### Outward shift of the neighbours, maximum shift of a host atom and defect formation energy across point defects in crystals that contain indium

The table lists the outward shift of the neighbours, maximum shift of a host atom and defect formation energy of 11 point defects in crystals that contain indium, all calculated with MACE-MPA-0 in MACE 0.3.16.

| crystal | crystal structure | defect | mean outward shift of neighbours (Å) | max. shift of a host atom (Å) | defect formation energy (eV) |
|---|---|---|---|---|---|
| Ga2InAs3 | Cm | As vacancy (next to 1 Ga and 3 In), +0.8% biaxial strain in the (10-10) plane, cell of 23 atoms | -0.5 | 0.537 | 1.50 |
| Ga2InSb3 | I-4m2 | Ga vacancy, cell of 29 atoms | -0.3 | 0.269 | 1.36 |
| GaInP2 | Pm | In vacancy (site 2 of 3), cell of 23 atoms | -0.2 | 0.366 | 2.66 |
| Al2In4Sb3As3 | Cm | Al vacancy (next to 3 As and 1 Sb), cell of 23 atoms | -0.1 | 0.272 | 1.71 |
| ScInCu | P6_3/mmc | In vacancy, cell of 35 atoms | -0.1 | 0.217 | 2.13 |
| Li2InNi | F-43m | Ni vacancy, cell of 31 atoms | 0.0 | 0.056 | 0.61 |
| ScInN2 | P4/nmm | N vacancy (next to 1 In and 5 Sc), cell of 31 atoms | 0.1 | 0.158 | 3.23 |
| Ga2InCuO4 | P-6m2 | O vacancy (next to 3 Ga and 1 In), cell of 31 atoms | 0.1 | 0.073 | 4.29 |
| Sc2InN3 | Immm | N vacancy (site 1 of 2), +2.4% biaxial strain in the (001) plane, cell of 29 atoms | 0.1 | 0.163 | 2.34 |
| AlInO3 | C2/m | O vacancy (site 1 of 3), cell of 29 atoms | 0.2 | 0.633 | 5.29 |
| In2Ge2O7 | Fd-3m | Ge vacancy, cell of 43 atoms | 0.2 | 0.398 | 10.26 |

On the whole, the defect formation energy grows with the outward shift of the neighbours: where the outward shift of the neighbours is larger, the defect formation energy is mostly higher too. Compare the Ni vacancy in Li2InNi with the In vacancy in GaInP2: the outward shift of the neighbours of the Ni vacancy in Li2InNi, 0.0 Å, exceeds that of the In vacancy in GaInP2, -0.2 Å, yet the defect formation energy of the Ni vacancy in Li2InNi, 0.61 eV, is lower than the 2.66 eV of the In vacancy in GaInP2.

Of the crystals in the table, 3 contain oxygen. Their mean defect formation energy is 6.61 eV, against 1.94 eV for the remainder. The Ni vacancy in Li2InNi has the lowest defect formation energy of the set and the Ge vacancy in In2Ge2O7 the highest, with 0.61 eV and 10.26 eV. The defects are neutral, and their energies refer to atoms exchanged with the pure elements.